**Defect formation energy and outward shift of the neighbours of point defects in crystals that contain nitrogen**

For each of 10 point defects in crystals that contain nitrogen the table gives defect formation energy and outward shift of the neighbours from PET-OMAD-S calculations run in UPET.

```
crystal,crystal structure,defect,defect formation energy (eV),mean outward shift of neighbours (Å)
Ge3Sn3N8,P-6,"N vacancy (next to 2 Ge and 1 Sn), cell of 27 atoms",1.6,-0.13
Y2AlInN4,R3m,"Al-on-In antisite, cell of 32 atoms",-2.1,-0.12
HfTi2N3,P-3m1,"Ti-on-Hf antisite, cell of 24 atoms",-0.1,-0.03
ZrHf3Ti2N6,C2/m,"Ti-on-Hf antisite (site 1 of 2), cell of 24 atoms",0.1,-0.03
TaMo2N3,Pmm2,"Mo-on-Ta antisite, cell of 24 atoms",1.7,0.00
TiTa2Nb2N5,I4/mmm,"Ta vacancy, cell of 49 atoms",-0.3,0.03
Zr3CN,R3c,"C vacancy, cell of 29 atoms",1.6,0.06
HfTi3C2N2,Pmm2,"N vacancy (site 1 of 2), cell of 31 atoms",3.6,0.07
ZrTiN2,R-3m,"N vacancy, cell of 27 atoms",2.9,0.08
TaNbN2,P-6m2,"Ta vacancy, cell of 31 atoms",2.9,0.09
```

On the whole, the defect formation energy is higher for crystals whose outward shift of the neighbours is larger. Not every pair fits. Although the outward shift of the neighbours of the Ta vacancy in TiTa2Nb2N5 is larger than that of the N vacancy in Ge3Sn3N8 (0.03 Å, −0.13 Å), its defect formation energy, −0.3 eV, is lower than the 1.6 eV of the N vacancy in Ge3Sn3N8. No crystal in the table exceeds the Ta vacancy in TaNbN2 in outward shift of the neighbours (0.09 Å), and none falls below the N vacancy in Ge3Sn3N8 (−0.13 Å).

Only neutral defects are considered, and the atoms removed or added are exchanged with the pure elements.